Below are the maximum zone-centre phonon frequency without LO shift and Young's modulus of 10 crystals that contain nitrogen. All values come from calculations with MACE-MPA-0 in MACE 0.3.16.

```
crystal            max. phonon at Γ, no LO shift (cm⁻¹)  Young's modulus (GPa)
GaInN2 (P3m1)                                       634                 158.17
ScAl3In2N6 (P3m1)                                   782                 164.19
HfNbNO3 (P2_1)                                      709                 207.48
ZrNbNO3 (P2_1)                                      710                 213.37
HfTiNbN3 (Imm2)                                     525                 243.60
ZrTi5C2N2 (C2)                                      592                 249.13
ZrHfVN3 (I4mm)                                      586                 290.77
HfMo3N4 (C2/m)                                      577                 372.17
Zr2Hf4CN5 (Cm)                                      526                 381.39
Zr2CN (P4/mmm)                                      423                 436.97
```

The highest maximum zone-centre phonon frequency without LO shift belongs to ScAl3In2N6, at 782 cm⁻¹. The lowest maximum zone-centre phonon frequency without LO shift belongs to Zr2CN, at 423 cm⁻¹. There is a general trend in the table. When the Young's modulus is higher, the maximum zone-centre phonon frequency without LO shift is in most cases lower. An exception can be seen in ZrNbNO3 and GaInN2. With a Young's modulus of 213.37 GPa against 158.17 GPa, ZrNbNO3 has the higher Young's modulus, and still its maximum zone-centre phonon frequency without LO shift is higher: 710 cm⁻¹ against 634 cm⁻¹ for GaInN2. Averaged over the 3 crystals that contain carbon, the maximum zone-centre phonon frequency without LO shift comes to 514 cm⁻¹, compared with 646 cm⁻¹ for the rest.